Using GPAW, the band gap and electron affinity were calculated at the HSE06@PBE level for 6 films that contain lithium, and the values are summarised in the following table. The structures were not relaxed in this step but had already been optimised with r2SCAN.

| crystal | crystal structure | film | band gap (eV) | electron affinity (eV) |
|---|---|---|---|---|
| LiBO2(010) | P2_1/c | 4.4 Å | 7.071 | 1.67 |
| LiBr(001) | rock salt | 13.8 Å | 5.985 | 1.41 |
| Li2S(11-20) | P6_3/mmc | 3.9 Å | 3.884 | 1.51 |
| LiInO2(110) | I4_1/amd | 7.7 Å | 2.833 | 3.57 |
| LiMgAs(110) | half-Heusler | 8.8 Å | 2.164 | 2.78 |
| LiBC(11-20) | P6_3/mmc | 5.5 Å | 1.421 | 2.99 |

The band gap broadly decreases as the electron affinity increases across the table. The comparison of LiBO2(010) with LiBr(001) runs counter to this trend. Although LiBO2(010) has the larger electron affinity of the two (1.67 eV against 1.41 eV), its band gap is larger (7.071 eV against 5.985 eV). Of the crystals considered, LiBO2(010) has the largest band gap, at 7.071 eV, whereas LiBC(11-20), at 1.421 eV, has the smallest.